Density of states near the Fermi level and substitution energy of iodine-doped crystals

We calculated the density of states near the Fermi level and substitution energy of 8 iodine-doped crystals with PBE+D3(BJ) in the unnamed plane-wave code. The table gives the values.

| crystal | crystal structure | defect | DOS within 0.4 eV of the Fermi level (states/eV per atom) | substitution energy (eV) |
|---|---|---|---|---|
| NaAlTe2 | Amm2 | I-doped, cell of 36 atoms | 0.365 | -0.24 |
| NbSbS4 | P-6m2 | I-doped, cell of 24 atoms | 0.559 | -0.59 |
| Sc2TeSe | P3m1 | I-doped, cell of 36 atoms | 0.614 | 0.56 |
| Hf2Te2SeS | Cm | I-doped, cell of 24 atoms | 0.241 | 0.86 |
| Ti2Se3S | P3m1 | I-doped, cell of 24 atoms | 0.337 | 0.06 |
| TaMoS4 | P-6m2 | I-doped, cell of 24 atoms | 0.252 | 0.60 |
| WTe2 | Pmn2_1 | I-doped, cell of 24 atoms | 0.311 | 0.29 |
| NbW2Se2S4 | Cm | I-doped, cell of 27 atoms | 0.237 | 1.09 |

Crystals with a higher density of states near the Fermi level mostly had a lower substitution energy. Comparing I-doped Sc2TeSe with I-doped NaAlTe2 went against the tendency: the density of states near the Fermi level of I-doped Sc2TeSe was higher (0.614 states/eV per atom against 0.365 states/eV per atom), yet its substitution energy was higher (0.56 eV against -0.24 eV). Among the crystals in the table, 4 contain selenium. Their mean substitution energy came to 0.64 eV, while the remaining crystals averaged 0.01 eV.